## Computed minimum direct gaps for crystals of space group P-3m1

Calculated values of the minimum direct gaps for 12 crystals of space group P-3m1 are summarized below. The calculations used HSE06@PBE as implemented in GPAW 26.7.0. The crystal structures had been relaxed with PBE before these calculations. The mean atomic mass in the table is not a result of the calculations but follows directly from the formula.

```
crystal     mean atomic mass (u)  minimum direct gap (eV)
CdPb2Te3                     152                      1.2
Pb3Te2S                      151                      1.0
CsInI2                       125                      3.2
NaAu3O2                      108                      2.3
Ag3Br2Cl                      86                      2.3
Ge3Te2S                       84                      0.6
Lu2Ge2O5                      64                      1.9
Ba3SrNb2O9                    55                      4.9
LaAl2BiO6                     50                      3.8
LaLuAl2O6                     46                      5.4
Ba2MgF6                       46                      7.6
Mg2ZnO3                       27                      4.8
```

The largest minimum direct gap in the table belongs to Ba2MgF6 (7.6 eV), and the smallest to Ge3Te2S (0.6 eV). The minimum direct gap and the mean atomic mass broadly move in opposite directions: a larger minimum direct gap usually goes with a lower mean atomic mass. An example that departs from the trend is CsInI2. Its minimum direct gap of 3.2 eV lies above the 0.6 eV of Ge3Te2S, yet its mean atomic mass is higher: 125 u against 84 u. The 3 crystals that contain tellurium have a mean minimum direct gap of 0.9 eV, the others one of 4.0 eV.